# Shortest interatomic distance and c/a ratio in crystals of space group P6_3/mmc, calculated values

The shortest interatomic distance and c/a ratio shown for these 15 crystals of space group P6_3/mmc come from PBEsol calculations run in the unnamed code. The mean atomic mass is derived from the formula alone.

| crystal | mean atomic mass (u) | shortest distance (Å) | c/a |
|---|---|---|---|
| Ti2CdC | 55 | 2.094 | 4.678 |
| Ti2InC | 56 | 2.106 | 4.516 |
| Ti2GaC | 44 | 2.092 | 4.366 |
| InSe | 97 | 2.624 | 4.126 |
| Cr2GeC | 47 | 1.959 | 4.103 |
| MoTe2 | 117 | 2.688 | 3.882 |
| Nb2CS | 57 | 2.190 | 3.538 |
| LuAlO3 | 50 | 1.828 | 3.409 |
| ZrP | 61 | 2.561 | 3.409 |
| La | 139 | 3.612 | 3.201 |
| Na3Sb | 48 | 3.067 | 1.779 |
| Mn2Ge | 61 | 2.373 | 1.211 |
| Re3Pd | 166 | 2.649 | 0.799 |
| Mn3Sn | 71 | 2.428 | 0.791 |
| VI3 | 108 | 2.740 | 0.353 |

The shortest interatomic distance ranges from 1.828 Å for LuAlO3 to 3.612 Å for La. Crystals with a larger shortest interatomic distance tend to have a higher mean atomic mass, though not in every case. One exception is Na3Sb. It has a larger shortest interatomic distance than Mn3Sn, 3.067 Å against 2.428 Å, but a lower mean atomic mass, 48 u against 71 u. Crystals that contain carbon, 5 in number, average 2.088 Å in shortest interatomic distance. The remaining ones average 2.657 Å. With almost equal shortest interatomic distance, 2.624 Å for InSe and 2.649 Å for Re3Pd, the two differ clearly in mean atomic mass: 97 u against 166 u.